### Net spin moment per atom, degree of spin polarisation near the Fermi level and density of states near the Fermi level of crystals of space group P-62m that contain germanium

For 8 crystals of space group P-62m that contain germanium, net spin moment per atom, degree of spin polarisation near the Fermi level and density of states near the Fermi level were calculated with PBEsol, using VASP. The table gives the results.

<table>
<tr><th>crystal</th><th>net moment per atom (μB)</th><th>degree of spin polarisation (%)</th><th>DOS within 0.2 eV of the Fermi level (states/eV per atom)</th></tr>
<tr><td>Co3W3SiGe2</td><td>0.24</td><td>19.6</td><td>1.1</td></tr>
<tr><td>ScFeGe</td><td>0.51</td><td>52.1</td><td>1.1</td></tr>
<tr><td>VFeGe</td><td>0.52</td><td>32.6</td><td>0.7</td></tr>
<tr><td>FeMoGe</td><td>0.63</td><td>3.1</td><td>1.0</td></tr>
<tr><td>FeRhGe</td><td>0.95</td><td>61.3</td><td>0.7</td></tr>
<tr><td>MnPdGe</td><td>1.12</td><td>37.5</td><td>0.3</td></tr>
<tr><td>AlFe6Ge2</td><td>1.32</td><td>42.1</td><td>0.9</td></tr>
<tr><td>GdAgGe</td><td>2.34</td><td>3.8</td><td>0.2</td></tr>
</table>

The table shows a tendency: a higher density of states near the Fermi level goes mostly with a smaller net spin moment per atom. The tendency does not always hold. For AlFe6Ge2, the density of states near the Fermi level is higher than for VFeGe (0.9 states/eV per atom against 0.7 states/eV per atom), and still its net spin moment per atom is larger (1.32 μB against 0.52 μB).